Mean nearest-neighbour distance, Young's modulus, transverse speed of sound and maximum zone-centre phonon frequency without LO shift for a set of crystals of space group Cm

The mean nearest-neighbour distance, Young's modulus, transverse speed of sound and maximum zone-centre phonon frequency without LO shift of 10 crystals of space group Cm were calculated with UPET 0.3.1 at the PET-OMAD-S level and are collected in the table.

| crystal | mean nearest-neighbour distance (Å) | Young's modulus (GPa) | transverse speed of sound (km/s) | max. phonon at Γ, no LO shift (cm⁻¹) |
|---|---|---|---|---|
| Ta3NbCN3 | 2.0164 | 145.1 | 2.180 | 665 |
| B4Sb2AsP | 2.0629 | 218.3 | 4.081 | 732 |
| Sc4AlInSb6 | 2.7645 | 17.2 | 1.177 | 283 |
| TiTa4NbC6 | 2.1870 | 398.2 | 3.613 | 708 |
| Al2Ga3InP6 | 2.3686 | 102.1 | 3.282 | 432 |
| In6SbAs5 | 2.6494 | 63.1 | 2.086 | 221 |
| Al2Ga2InAs5 | 2.4706 | 84.4 | 2.636 | 351 |
| Al4SbAs2P | 2.4411 | 86.7 | 3.068 | 402 |
| AlGa4As2P3 | 2.3752 | 104.7 | 3.105 | 423 |
| B6AsP5 | 1.9594 | 300.1 | 6.092 | 789 |

At the top end, Sc4AlInSb6 reaches a mean nearest-neighbour distance of 2.7645 Å, and at the bottom end B6AsP5 has 1.9594 Å. Crystals with a higher maximum zone-centre phonon frequency without LO shift tend to have a smaller mean nearest-neighbour distance. Compare B4Sb2AsP and Ta3NbCN3: 732 cm⁻¹ against 665 cm⁻¹ for the maximum zone-centre phonon frequency without LO shift, but 2.0629 Å against 2.0164 Å for the mean nearest-neighbour distance, so the mean nearest-neighbour distance of B4Sb2AsP is larger despite its higher maximum zone-centre phonon frequency without LO shift.